Using the unnamed code at the PBEsol level, we calculated the distance to the site's neighbours and change in volume per atom of 11 point defects in crystals that contain phosphorus. The results are tabulated below.

```
crystal   crystal structure                      defect  mean distance to neighbours (Å)  change in volume (%)
CdGeP2                I-42d  Te-doped, cell of 40 atoms                            2.742                 1.040
AlP               NiAs type   S-doped, cell of 48 atoms                            2.563                 0.055
In7As4P3                 R3  Si-doped, cell of 28 atoms                            2.554                 0.272
Zn3P2              P4_2/nmc  Ge-doped, cell of 40 atoms                            2.470                 0.315
Cu3PSe4              Pmn2_1  Pd-doped, cell of 32 atoms                            2.445                 0.616
Al2AsP                 P3m1  Zn-doped, cell of 48 atoms                            2.410                -0.220
GaP             zinc blende  Ag-doped, cell of 54 atoms                            2.407                 0.222
Ga7As3P4                 R3  Zn-doped, cell of 28 atoms                            2.376                -0.335
CdSnP2                I-42d  Ge-doped, cell of 40 atoms                            2.354                -1.196
Ga3B4P7               I-4m2                    6.67% Ge                            2.304                -0.119
AlGa3PN3                 Cm                    16.7% Zn                            2.111                -1.807
```

- In terms of distance to the site's neighbours, the extremes are Te-doped CdGeP2 (2.742 Å) and AlGa3PN3 with 16.7% Zn (2.111 Å).
- Crystals with a larger distance to the site's neighbours generally have a larger change in volume per atom as well, although the trend is not without exceptions.
- S-doped AlP and Pd-doped Cu3PSe4 go against this tendency. S-doped AlP has the larger distance to the site's neighbours (2.563 Å against 2.445 Å), yet its change in volume per atom is smaller (0.055 % against 0.616 %).
- The 4 crystals that contain gallium have a mean distance to the site's neighbours of 2.300 Å, compared with 2.505 Å for the rest.